### Computed shear modulus and Debye temperature for crystals of space group P-4m2

For 14 crystals of space group P-4m2, the table reports the shear modulus and Debye temperature as calculated with PET-OMat-S in UPET.

| crystal | shear modulus (GPa) | elastic Debye temperature (K) |
|---|---|---|
| FeCo4Ni3 | 93 | 483 |
| HfSnS4 | 26 | 262 |
| NiPd2RuGe2 | 37 | 269 |
| TiPt2Mo5 | 72 | 326 |
| BiVO4 | 81 | 476 |
| Ba2Mg4PbSb3 | 12 | 162 |
| Ni2SbBr | 13 | 176 |
| BeCuS2 | 30 | 387 |
| Hf2CoNi3Si4 | 74 | 409 |
| Zn3CdSe4 | 24 | 244 |
| Co2Ni3Cu3 | 73 | 425 |
| GaAlSb2 | 30 | 267 |
| GeSn4C3 | 43 | 323 |
| MnFeNi3Pt3 | 85 | 350 |

A higher shear modulus generally goes along with a higher Debye temperature in this table, although the trend is not strict. MnFeNi3Pt3 runs against this trend. Its shear modulus is higher than that of Co2Ni3Cu3 (85 GPa against 73 GPa), yet its Debye temperature is lower (350 K against 425 K). The shear modulus ranges from 12 GPa for Ba2Mg4PbSb3 to 93 GPa for FeCo4Ni3.